The band gap on the k-point mesh and maximum atomic spin moment given here for 9 crystals that contain fluorine come from PBE+U calculations in VASP 6.6.1. Gaps under 0.1 eV are given as zero.

| crystal | gap on the k-point mesh (eV) | max. spin moment of an atom (μB) |
|---|---|---|
| RbVPtF6 (Imma) | 0.60 | 1.9 |
| SrLiV2F11 (I4/m) | 2.27 | 1.0 |
| RbCrTl2F6 (Fm-3m) | 3.42 | 2.9 |
| KCoPtF5 (Imma) | 0.28 | 2.8 |
| GaNiCuF6 (P321) | 0.00 | 1.8 |
| BaMnCuF7 (C2/c) | 1.10 | 3.8 |
| NaVPdF6 (P31c) | 1.06 | 1.9 |
| Ba2Ca2MnF10 (C2/m) | 4.52 | 4.7 |
| Ba2Ni3F10 (C2/m) | 5.57 | 1.8 |

Of these crystals, Ba2Ca2MnF10 has the largest maximum atomic spin moment, at 4.7 μB, and SrLiV2F11 the smallest maximum atomic spin moment, at 1.0 μB. The maximum atomic spin moment and the band gap on the k-point mesh show no clear relation in this table. Mean maximum atomic spin moment: 3.4 μB for the 3 crystals that contain barium, 2.0 μB for the rest.